# Calculated minimum direct gaps of crystals that contain nitrogen

Calculations with G0W0@PBEsol in VASP yield the minimum direct gaps of 7 crystals that contain nitrogen, which the table collects. The crystal structures had been relaxed beforehand with rev-vdW-DF2. Mean atomic masses are given by the formula of each crystal and are not calculated results.

```
crystal,structure,mean atomic mass (u),minimum direct gap (eV)
Ga2B2PN3,Pmm2,29.26,2.439
Al2B2PN3,Pmm2,18.57,2.310
B2PN,Pmm2,16.65,2.348
AlBN2,P3m1,16.45,3.874
BN,P-6m2,12.41,6.109
BN,NiAs type,12.41,5.983
BN,P6_3/mmc,12.41,5.140
```

As a tendency, the minimum direct gap is smaller in those crystals whose mean atomic mass is higher. Compare Ga2B2PN3 and Al2B2PN3: the first has the higher mean atomic mass, 29.26 u against 18.57 u, but its minimum direct gap is larger, 2.439 eV against 2.310 eV. The mean minimum direct gap is 2.366 eV for the 3 crystals that contain phosphorus and 5.276 eV for the others. Similar mean atomic masses, 16.65 u and 16.45 u, go with clearly different minimum direct gaps in B2PN and AlBN2: 2.348 eV and 3.874 eV.